I ran PBEsol calculations in VASP for 12 crystals that contain titanium, and the table gives the resulting density of states near the Fermi level and density.

```
crystal            DOS within 0.2 eV of the Fermi level (states/eV per atom)  density (g/cm³)
TiSi (I-4m2)                                                           0.411              4.1
TiAl6Mo (P4/mmm)                                                       0.350              4.2
LaTiSi2 (Pmn2_1)                                                       0.680              5.3
Ti3Se4 (C2/m)                                                          0.838              5.8
Zr2TiN (P6_3/mmc)                                                      0.901              6.2
Ti2Mo2Si3Ge (Pm)                                                       0.484              6.2
ZrTiN2 (Pmmn)                                                          0.374              6.5
HfTiCuP3 (Pmm2)                                                        0.421              7.1
TiNi2IrSi4 (Pm)                                                        0.302              7.7
Hf2TiVSi4 (Pmmm)                                                       0.566              7.8
Ti3Ir (Pm-3n)                                                          1.349              9.2
Ti4FeCoIr2 (R-3m)                                                      0.656             10.4
```

The highest density in the table belongs to Ti4FeCoIr2 (10.4 g/cm³), and the lowest to TiSi (4.1 g/cm³). The density of states near the Fermi level and the density vary largely independently of each other in these data. The 3 crystals that contain iridium have a mean density of 9.1 g/cm³, against 5.9 g/cm³ for the others.